## Crystals of the CdI2 type and their bulk modulus, Poisson's ratio, shear modulus and lattice parameter a

Here are 12 crystals of the CdI2 type, and for each one we've got the bulk modulus, Poisson's ratio, shear modulus and lattice parameter a, computed with r2SCAN+D3(BJ) using GPAW 26.7.0.

| crystal | bulk modulus (GPa) | Poisson's ratio | shear modulus (GPa) | a (Å) |
|---|---|---|---|---|
| MgCl2 | 25 | 0.25 | 14.94 | 3.617 |
| HfTe2 | 27 | 0.19 | 20.85 | 3.965 |
| BeCl2 | 35 | 0.31 | 15.12 | 3.242 |
| TiS2 | 44 | 0.21 | 31.98 | 3.404 |
| ZrSe2 | 35 | 0.22 | 24.57 | 3.781 |
| TiSe2 | 39 | 0.22 | 27.02 | 3.535 |
| HfSe2 | 35 | 0.21 | 24.73 | 3.747 |
| ZrTe2 | 28 | 0.20 | 21.06 | 3.977 |
| SiSe2 | 43 | 0.22 | 29.16 | 3.479 |
| TaS2 | 50 | 0.22 | 34.71 | 3.365 |
| ZrS2 | 39 | 0.22 | 26.74 | 3.667 |
| TiTe2 | 34 | 0.22 | 22.83 | 3.772 |

Of all the crystals listed, ZrTe2 comes out with the largest lattice parameter a, 3.977 Å, while BeCl2 has the smallest, 3.242 Å. Crystals with a higher bulk modulus mostly have a smaller lattice parameter a. It doesn't hold for ZrSe2 compared with MgCl2. Its bulk modulus is higher (35 GPa against 25 GPa), yet its lattice parameter a, at 3.781 Å, is larger than that of MgCl2, at 3.617 Å. Here lattice parameter a neither rises nor falls all the way as one element moves down its group: TiSe2 3.535 Å, ZrSe2 3.781 Å, HfSe2 3.747 Å.